For this exercise we calculated the band gap and mean nearest-neighbour distance of 11 films with (100) faces that contain sulfur with r2SCAN, using the unnamed plane-wave code, and collected the results in the table.

```
crystal	crystal structure	film	band gap (eV)	mean nearest-neighbour distance (Å)
CsCSN(100)	Pnma	8.2 Å	4.8	1.7930
Mg2ZnCd2S5(100)	Imm2	6.0 Å	2.5	2.3949
KAuS(100)	Cmcm	6.3 Å	2.5	2.5984
GaAg2BS4(100)	I-4	8.2 Å	2.0	2.0965
Ba6Sr5Ca4S15(100)	–	11 Å, Ca at the surface	2.0	2.9233
CsAg3S2(100)	C2/m	7.3 Å	1.3	2.6155
Cu2GeS3(100)	Imm2	3.7 Å	1.1	2.1777
Sr2ZnCu2S2O2(100)	I4/mmm	4.0 Å	0.4	2.2050
Nb3W3S2O10(100)	–	10 Å, S at the surface	0.0	2.0333
CoSbS(100)	Pmn2_1	7.2 Å	0.0	2.2428
MgNb2S4(100)	Pnnm	8.6 Å	0.0	2.4540
```

No crystal in the table exceeds Ba6Sr5Ca4S15(100) in mean nearest-neighbour distance (2.9233 Å), and none falls below CsCSN(100) (1.7930 Å). The band gap does not follow the mean nearest-neighbour distance in any recognisable way in this set.